### Young's modulus, elastic constant C11 and lattice parameter a across crystals with the Heusler structure

For 18 crystals with the Heusler structure the table gives Young's modulus, elastic constant C11 and lattice parameter a, each value calculated at the PET-OMAD-S level with UPET 0.3.1.

```json
[
  {"crystal": "AlRu2Mo", "Young's modulus (GPa)": 236.9, "C11 (GPa)": 321, "a (Å)": 6.054},
  {"crystal": "TiNbMo2", "Young's modulus (GPa)": 99.2, "C11 (GPa)": 261, "a (Å)": 6.323},
  {"crystal": "AlGaCo2", "Young's modulus (GPa)": 229.3, "C11 (GPa)": 247, "a (Å)": 5.660},
  {"crystal": "VGaNi2", "Young's modulus (GPa)": 98.8, "C11 (GPa)": 195, "a (Å)": 5.723},
  {"crystal": "ZrNi2Sn", "Young's modulus (GPa)": 128.9, "C11 (GPa)": 186, "a (Å)": 6.226},
  {"crystal": "Al2CoCu", "Young's modulus (GPa)": 152.5, "C11 (GPa)": 179, "a (Å)": 5.767},
  {"crystal": "HfInPd2", "Young's modulus (GPa)": 110.8, "C11 (GPa)": 173, "a (Å)": 6.505},
  {"crystal": "HfAlCu2", "Young's modulus (GPa)": 115.3, "C11 (GPa)": 168, "a (Å)": 6.138},
  {"crystal": "ZrAlCu2", "Young's modulus (GPa)": 105.5, "C11 (GPa)": 161, "a (Å)": 6.170},
  {"crystal": "TiAlCu2", "Young's modulus (GPa)": 134.2, "C11 (GPa)": 157, "a (Å)": 5.957},
  {"crystal": "TiInAu2", "Young's modulus (GPa)": 65.1, "C11 (GPa)": 140, "a (Å)": 6.557},
  {"crystal": "LiSc2Rh", "Young's modulus (GPa)": 73.6, "C11 (GPa)": 134, "a (Å)": 6.472},
  {"crystal": "ScZn2Au", "Young's modulus (GPa)": 110.8, "C11 (GPa)": 131, "a (Å)": 6.316},
  {"crystal": "YInCu2", "Young's modulus (GPa)": 97.1, "C11 (GPa)": 128, "a (Å)": 6.538},
  {"crystal": "LiIn2Pd", "Young's modulus (GPa)": 69.7, "C11 (GPa)": 89, "a (Å)": 6.515},
  {"crystal": "LiAg2Ge", "Young's modulus (GPa)": 63.7, "C11 (GPa)": 85, "a (Å)": 6.295},
  {"crystal": "Mg2ZnAg", "Young's modulus (GPa)": 64.9, "C11 (GPa)": 71, "a (Å)": 6.530},
  {"crystal": "Li2MgIn", "Young's modulus (GPa)": 51.9, "C11 (GPa)": 42, "a (Å)": 6.640}
]
```

If you sort by lattice parameter a, the Young's moduli tend to drop as you go, so a larger lattice parameter a mostly goes with a lower Young's modulus. The tendency does not hold for every pair. ZrNi2Sn has the larger lattice parameter a (6.226 Å against 5.723 Å for VGaNi2), yet its Young's modulus of 128.9 GPa is higher than that of VGaNi2, at 98.8 GPa. Another exception shows up when you put YInCu2 next to LiAg2Ge. The lattice parameter a of YInCu2 is larger, 6.538 Å to 6.295 Å, while its Young's modulus is higher, 97.1 GPa to 63.7 GPa. Of all the crystals here, the lattice parameter a is largest for Li2MgIn (6.640 Å) and smallest for AlGaCo2 (5.660 Å). In TiAlCu2 5.957 Å, ZrAlCu2 6.170 Å, HfAlCu2 6.138 Å, one element steps down its group while the rest stay put, and the lattice parameter a goes up at some steps and down at others. Averaged over the 6 crystals that contain aluminium, the lattice parameter a is 5.958 Å. For the remaining ones it is 6.387 Å.